**Calculated densities for crystals that contain oxygen**

Here we turn to 9 crystals that contain oxygen. Their densities, as calculated with PBE in the unnamed code, are listed in the table that follows. The mean atomic mass in the table is not a result of the calculations but follows directly from the formula.

```
crystal    structure  mean atomic mass (u)  density (g/cm³)
CdBi3O         Pm-3m                151.07             9.90
Bi2Te2O3        R-3m                103.02             7.47
Ag3IO          Pm-3m                 93.30             7.66
Sr5AlO2       P4/mmm                 62.14             3.81
TiSn3O8        P-4m2                 44.33             5.41
ZnO            I-43m                 40.69             4.38
CaO           I4/mcm                 28.04             2.48
ZrTiAl2O7         P1                 27.73             4.43
MgO2          I4/mcm                 18.77             3.49
```

In the table, CdBi3O has the highest density and CaO the lowest, with values of 9.90 g/cm³ and 2.48 g/cm³ respectively. The table suggests that the mean atomic mass generally follows the density: crystals whose density is higher mostly have a mean atomic mass that is higher too.

The tendency does not hold for ZrTiAl2O7 and Sr5AlO2. With a higher density (4.43 g/cm³ against 3.81 g/cm³), ZrTiAl2O7 still has a lower mean atomic mass (27.73 u against 62.14 u). Density is the mean atomic mass over the volume per atom, so the heavier atoms of Sr5AlO2 are outweighed by the space they fill. Each takes up 27.1 Å³, against 10.4 Å³ in ZrTiAl2O7, and this is why Sr5AlO2 is the less dense crystal.